# Calculated density of states near the Fermi level, work function and mean nearest-neighbour distance: films with (001) faces

Each row is one of 12 films with (001) faces, with its density of states near the Fermi level, work function and mean nearest-neighbour distance as calculated with PBEsol in SIESTA 5.4.2.

| crystal | crystal structure | film | DOS within 0.2 eV of the Fermi level (states/eV per atom) | work function (eV) | mean nearest-neighbour distance (Å) |
|---|---|---|---|---|---|
| CuAg(001) | P4/nmm | 7.2 Å | 0.29 | 4.250 | 2.569 |
| Al(001) | fcc | 22.1 Å | 0.39 | 4.097 | 2.824 |
| RuO2(001) | rutile | 7.7 Å | 0.49 | 4.293 | 1.888 |
| NiAs2(001) | Pnnm | 5.4 Å | 0.57 | 4.781 | 2.272 |
| TiNiSi2(001) | Pmmn | 4.8 Å | 0.58 | 3.805 | 2.362 |
| TiTaSi4(001) | – | 9 Å, Ta at the surface | 0.67 | 4.043 | 2.542 |
| Sr2CuO4(001) | I4/mmm | 18.3 Å | 0.73 | 3.563 | 2.090 |
| Ti2AlRu2Si(001) | – | 7 Å, Al at the surface | 0.81 | 3.408 | 2.445 |
| CoCu2(001) | I4/mmm | 22.0 Å | 0.84 | 4.651 | 2.454 |
| La3YSi4(001) | – | 12 Å, Y at the surface | 0.92 | 3.083 | 2.763 |
| LaSi(001) | – | 12 Å, La at the surface | 0.94 | 2.588 | 2.769 |
| TiRuSi(001) | – | 7 Å, Si at the surface | 1.00 | 3.418 | 2.414 |

As a rough rule in this table, a higher density of states near the Fermi level goes along with a smaller work function, with some exceptions. Take CoCu2(001) and TiNiSi2(001), though. The density of states near the Fermi level of CoCu2(001) is higher, 0.84 states/eV per atom to 0.58 states/eV per atom, but its work function, at 4.651 eV, is larger than the 3.805 eV of TiNiSi2(001). If we take just the 6 crystals that contain silicon, their work function averages 3.391 eV, against 4.272 eV for the other crystals.